### Films that contain aluminium: mean nearest-neighbour distance and work function

These are my PBEsol results from VASP 6.6.1 for 15 films that contain aluminium, listing the mean nearest-neighbour distance and work function of each.

```
crystal           crystal structure                     film  mean nearest-neighbour distance (Å)  work function (eV)
MgAl2(0001)                       –   7 Å, Al at the surface                                2.960               4.112
Al16In3Sn2(100)                   –  14 Å, Sn at the surface                                2.815               4.091
Zn2Al3(001)                    C2/m                   11.9 Å                                2.737               4.263
TiAl3(100)                   I4/mmm                    5.7 Å                                2.703               4.422
Al6Ni(11-20)                   R-3m                    7.0 Å                                2.597               4.186
MgAlPt2(001)                   P2_1                    5.0 Å                                2.570               4.150
MgAl2CdPt4(001)                   –  10 Å, Cd at the surface                                2.563               4.451
AlCu3(100)                     Pmmn                    6.3 Å                                2.540               4.840
Al2CuIr(110)                   Cmme                    6.4 Å                                2.508               4.829
Al9Cu7Ag2(10-10)                  –   7 Å, Ag at the surface                                2.499               4.368
Al4CoRh2Ru(110)                P4mm                   10.4 Å                                2.494               4.875
Al3Ni(010)                   P2_1/m                    4.3 Å                                2.481               4.464
Al2CoCu(110)                 P4/mmm                    4.0 Å                                2.470               4.752
AlNi(110)                         –  10 Å, Al at the surface                                2.442               4.851
Al3Fe2(110)                       –   7 Å, Fe at the surface                                2.333               4.863
```

As a rough trend, the entries with a larger work function have a smaller mean nearest-neighbour distance. It doesn't hold for every pair. For AlCu3(100) I get a work function of 4.840 eV and a mean nearest-neighbour distance of 2.540 Å, for Al3Ni(010) a work function of 4.464 eV and a mean nearest-neighbour distance of 2.481 Å, so AlCu3(100) has the larger work function but its mean nearest-neighbour distance is larger. MgAl2(0001) has the largest mean nearest-neighbour distance in the table at 2.960 Å, and Al3Fe2(110) has the smallest mean nearest-neighbour distance at 2.333 Å.